Density of states near the Fermi level, defect formation energy and maximum shift of a host atom in point defects in crystals that contain nitrogen

We calculated the density of states near the Fermi level, defect formation energy and maximum shift of a host atom of 7 point defects in crystals that contain nitrogen. The method was r2SCAN. The program was VASP 6.6.1. The results are collected in the table below.

```
crystal,crystal structure,defect,DOS within 0.4 eV of the Fermi level (states/eV per atom),defect formation energy (eV),max. shift of a host atom (Å)
Al4Ga2PN5,P3m1,"Al vacancy (site 3 of 4), cell of 35 atoms",0.2,7.2,0.566
Hf2NbCN2,P3m1,"Nb vacancy, cell of 23 atoms",0.2,2.5,0.147
ZrTi4N5,C2/m,"Ti vacancy (site 2 of 2), cell of 29 atoms",0.3,2.9,0.136
HfTaNb2N4,P3m1,"Nb vacancy (site 2 of 2), cell of 31 atoms",0.3,2.8,0.083
Nb7MoN8,Pmm2,"Nb vacancy (site 5 of 5), cell of 31 atoms",0.3,2.5,0.073
Hf3CN2,P2_1/m,"C vacancy, cell of 23 atoms",0.3,2.6,0.066
SrN2,I4/mmm,"Sr vacancy, cell of 23 atoms",0.5,1.0,0.055
```

The maximum shift of a host atom and the density of states near the Fermi level tend to move in opposite directions. Where the maximum shift of a host atom is larger, the density of states near the Fermi level is usually lower. A few crystals may not follow this. Which crystal has the largest maximum shift of a host atom? The answer is the Al vacancy in Al4Ga2PN5, with 0.566 Å. The smallest maximum shift of a host atom is found for the Sr vacancy in SrN2, with 0.055 Å.